Crystals of four elements: formation energy and band gap

Calculations with r2SCAN, run in VASP 6.6.1, provide the formation energy and band gap of the 9 crystals of four elements listed below.

```
crystal            formation energy (eV/atom)  band gap (eV)
HfTaWN3 (P3m1)                          -0.92           0.00
Ga3In2As4N (R3m)                        -0.30           0.00
Pd4Bi4TeSe3 (R3)                        -0.38           0.00
ZrHf3Si2C2 (Pm)                         -0.46           0.00
Co3CuPd4O8 (R-3m)                       -0.97           0.00
ThLaW2B8 (Amm2)                         -0.52           0.00
MnCoAuGe (F-43m)                         0.01           0.00
ScAl2InN4 (I-4m2)                       -1.12           2.39
Lu2TaNbO8 (I-4m2)                       -3.37           4.71
```

Of all the entries, MnCoAuGe shows the highest formation energy (0.01 eV/atom) and Lu2TaNbO8 the lowest (-3.37 eV/atom). As a rule, those crystals whose formation energy is higher have a band gap that is smaller. Calculations of this kind do not show whether all of these crystals can be made, and some of them exist only on paper.